Listing of electron affinity and energy above the bulk for sheets that contain tin

Runs with rVV10 in the unnamed code give the electron affinity and energy above the bulk of 10 sheets that contain tin shown below.

| crystal | form | electron affinity (eV) | energy above the bulk (J/m²) |
|---|---|---|---|
| ZrSnS4 | 3 layers | 6.6 | 0.4 |
| HfSn3S8 | 3 layers | 6.1 | 0.4 |
| Sn3TeSe8 | 2 layers | 5.8 | 0.4 |
| GeSnBi4S8 | 2 layers | 5.4 | 0.4 |
| SnSb2Te4 | single layer | 4.5 | 0.4 |
| GeSnI2Br2 | single layer | 4.4 | 0.3 |
| SnSe | 3 layers | 3.8 | 0.5 |
| Sn2O3 | single layer | 3.8 | 0.5 |
| SnTe | single layer | 3.6 | 0.5 |
| SnPbO2 | single layer | 2.5 | 0.5 |

- Crystals with a higher energy above the bulk tend to have a smaller electron affinity.
- Exceptions exist, among them ZrSnS4 and GeSnI2Br2. The energy above the bulk of ZrSnS4 is higher (0.4 J/m² versus 0.3 J/m²), while its electron affinity is larger (6.6 eV versus 4.4 eV).
- The 3 crystals that contain sulfur have a mean electron affinity of 6.0 eV, the rest 4.1 eV.
- The largest electron affinity belongs to ZrSnS4 (6.6 eV), the smallest to SnPbO2 (2.5 eV).